### Notes on density and volume per atom of crystals of space group R-3m that contain potassium

Below are the density and volume per atom for 14 crystals of space group R-3m that contain potassium. All values are my own calculations, done with PET-OMat-S in UPET.

| crystal | density (g/cm³) | volume per atom (Å³) |
|---|---|---|
| KPd2O3 | 4.79 | 17.33 |
| CsK3Cl4 | 2.31 | 35.23 |
| KLaS2 | 3.41 | 29.45 |
| K2PbP3 | 4.28 | 24.48 |
| KSnS2 | 3.52 | 26.15 |
| KScO2 | 3.42 | 14.08 |
| KDyS2 | 4.21 | 26.18 |
| KYO2 | 4.05 | 16.40 |
| K | 0.88 | 73.50 |
| KGdO2 | 5.56 | 17.05 |
| K4SnP2 | 2.10 | 38.07 |
| KLaO2 | 4.59 | 18.98 |
| K4CdAs2 | 2.51 | 39.56 |
| KInO2 | 5.11 | 15.09 |

Sorting by volume per atom roughly reverses the order by density, since larger volumes per atom tend to come with lower densities. I note KLaO2 against KScO2 as an exception: the volume per atom is 18.98 Å³ vs. 14.08 Å³, so the volume per atom of KLaO2 is larger, while its density, 4.59 g/cm³, is higher than the 3.42 g/cm³ I get for KScO2. Although the atoms of KLaO2 take up more room than those of KScO2, KLaO2 is denser. The reason is the mean atomic mass: 52.50 u for KLaO2 against 29.01 u for KScO2. Density is that mass divided by the volume per atom. I get the largest volume per atom for K, at 73.50 Å³, and the smallest volume per atom for KScO2, at 14.08 Å³. Going down the group in the series KScO2 14.08 Å³, KYO2 16.40 Å³, KLaO2 18.98 Å³, the volume per atom rises at every step.